# Table of density of states near the Fermi level and work function for films that contain boron

This table holds calculated density of states near the Fermi level and work function for 8 films that contain boron. The method is LDA, the program Quantum ESPRESSO 7.5. All structures had first been relaxed, using PBEsol.

```
crystal         crystal structure                    film  DOS within 0.2 eV of the Fermi level (states/eV per atom)  work function (eV)
CoNiB2(100)                Pmn2_1                   8.9 Å                                                      0.556               5.590
Ir2Ru3B10(100)                  –  7 Å, Ir at the surface                                                      0.311               5.519
NiB(001)                     Cmcm                   7.4 Å                                                      0.331               5.488
Co3BP2(100)                     –   8 Å, B at the surface                                                      0.627               5.424
FeB(001)                     Cmcm                   5.9 Å                                                      0.860               5.330
Co2Ru3B10(100)                  –  7 Å, Co at the surface                                                      0.409               5.301
AlB2(11-20)                P6/mmm                   7.5 Å                                                      0.176               5.056
ScB2(11-20)                P6/mmm                   7.8 Å                                                      0.363               3.931
```

Of all entries, FeB(001) has the highest density of states near the Fermi level (0.860 states/eV per atom) and AlB2(11-20) the lowest (0.176 states/eV per atom). Sorting by work function leaves the density of states near the Fermi level without any clear pattern. For FeB(001), work function 5.330 eV and density of states near the Fermi level 0.860 states/eV per atom, for Co2Ru3B10(100), 5.301 eV and 0.409 states/eV per atom: close in work function, clearly apart in density of states near the Fermi level.